### Computed Fermi velocity, density of states near the Fermi level and mean nearest-neighbour distance for crystals of space group R-3m that contain platinum

The Fermi velocity, density of states near the Fermi level and mean nearest-neighbour distance of 7 crystals of space group R-3m that contain platinum were computed with r2SCAN. VASP was used for all runs, and the table shows the results.

```
crystal,mean Fermi velocity (×10⁵ m/s),DOS within 0.2 eV of the Fermi level (states/eV per atom),mean nearest-neighbour distance (Å)
PdPt,3.5,1.772,2.7664
TiPt,3.3,1.256,2.7437
PtRh,4.4,1.621,2.7353
MnPt,5.2,0.680,2.6977
ZnPt,7.6,0.461,2.6390
AlPt,10.3,0.254,2.6250
TiPtN2,4.2,0.558,2.1477
```

The mean nearest-neighbour distance is largest for PdPt (2.7664 Å) and smallest for TiPtN2 (2.1477 Å). The mean nearest-neighbour distance and the density of states near the Fermi level tend to rise together. A larger mean nearest-neighbour distance usually comes with a higher density of states near the Fermi level. An exception to the trend: TiPt has a larger mean nearest-neighbour distance than PtRh (2.7437 Å against 2.7353 Å), but a lower density of states near the Fermi level (1.256 states/eV per atom against 1.621 states/eV per atom).